Computed minimum optical phonon frequency, elastic constant C12 and lattice parameter a for crystals with the Heusler structure

This table collects calculated minimum optical phonon frequency, elastic constant C12 and lattice parameter a for 8 crystals with the Heusler structure, obtained with PET-OMAD-S in UPET.

```json
[
  {"crystal": "ScGaPd2", "min. optical phonon at Γ (cm⁻¹)": 94.55, "C12 (GPa)": 126.24, "a (Å)": 6.2925},
  {"crystal": "ScInCu2", "min. optical phonon at Γ (cm⁻¹)": 118.56, "C12 (GPa)": 85.58, "a (Å)": 6.3162},
  {"crystal": "ZnPd2Bi", "min. optical phonon at Γ (cm⁻¹)": 79.17, "C12 (GPa)": 117.17, "a (Å)": 6.5061},
  {"crystal": "ScAlCu2", "min. optical phonon at Γ (cm⁻¹)": 116.36, "C12 (GPa)": 89.67, "a (Å)": 6.1268},
  {"crystal": "Al2NiRu", "min. optical phonon at Γ (cm⁻¹)": 214.76, "C12 (GPa)": 143.75, "a (Å)": 5.8329},
  {"crystal": "TiGaNi2", "min. optical phonon at Γ (cm⁻¹)": 119.88, "C12 (GPa)": 156.92, "a (Å)": 5.8120},
  {"crystal": "AlGaRu2", "min. optical phonon at Γ (cm⁻¹)": 159.40, "C12 (GPa)": 162.85, "a (Å)": 5.9618},
  {"crystal": "ScGaCu2", "min. optical phonon at Γ (cm⁻¹)": 120.24, "C12 (GPa)": 97.06, "a (Å)": 6.0993}
]
```

The minimum optical phonon frequency ranges from 79.17 cm⁻¹ for ZnPd2Bi to 214.76 cm⁻¹ for Al2NiRu. A larger lattice parameter a mostly goes with a lower minimum optical phonon frequency in this table. An exception appears when AlGaRu2 is compared with TiGaNi2. With a lattice parameter a of 5.9618 Å against 5.8120 Å, AlGaRu2 has the larger lattice parameter a, while its minimum optical phonon frequency (159.40 cm⁻¹) is higher than that of TiGaNi2 (119.88 cm⁻¹). A similar lattice parameter a does not imply a similar minimum optical phonon frequency: Al2NiRu and TiGaNi2 have lattice parameters a of 5.8329 Å and 5.8120 Å but minimum optical phonon frequencies of 214.76 cm⁻¹ and 119.88 cm⁻¹. Along the series ScAlCu2 116.36 cm⁻¹, ScGaCu2 120.24 cm⁻¹, ScInCu2 118.56 cm⁻¹, the steps down the group change the minimum optical phonon frequency in both directions. Crystals that contain aluminium, 3 in number, have a mean minimum optical phonon frequency of 163.51 cm⁻¹, while the rest average 106.48 cm⁻¹.